Listed below are the mean nearest-neighbour distance and surface energy of 9 films with (10-10) faces. All values were calculated with MACE-MPA-0 in MACE.

```
crystal	crystal structure	film	mean nearest-neighbour distance (Å)	surface energy (J/m²)
Tc(10-10)	hcp	9.4 Å	2.6498	2.69
CoRh(10-10)	NiAs type	6.8 Å	2.5187	1.95
Ru(10-10)	hcp	7.1 Å	2.6401	2.86
MgZnSe2(10-10)	R-3m	7.7 Å	2.4924	0.50
HfTiN2(10-10)	P-3m1	8.0 Å	2.1249	1.61
AlGaInAs3(10-10)	P6_3mc	10.6 Å	2.5029	0.47
ScAuO2(10-10)	P6_3/mmc	8.4 Å	2.0605	0.80
FeGe(10-10)	P6/mmm	14.3 Å	2.4487	1.60
NbMo2(10-10)	P-3m1	11.6 Å	2.6522	2.98
```

Of all entries, NbMo2(10-10) has the highest surface energy and AlGaInAs3(10-10) the lowest surface energy, with 2.98 J/m² and 0.47 J/m². A larger mean nearest-neighbour distance mostly goes with a higher surface energy. Against this tendency, AlGaInAs3(10-10) has a larger mean nearest-neighbour distance than HfTiN2(10-10) (2.5029 Å and 2.1249 Å) and still a lower surface energy (0.47 J/m² and 1.61 J/m²). With almost equal mean nearest-neighbour distance (2.5187 Å vs. 2.5029 Å), CoRh(10-10) and AlGaInAs3(10-10) still differ clearly in surface energy (1.95 J/m² vs. 0.47 J/m²).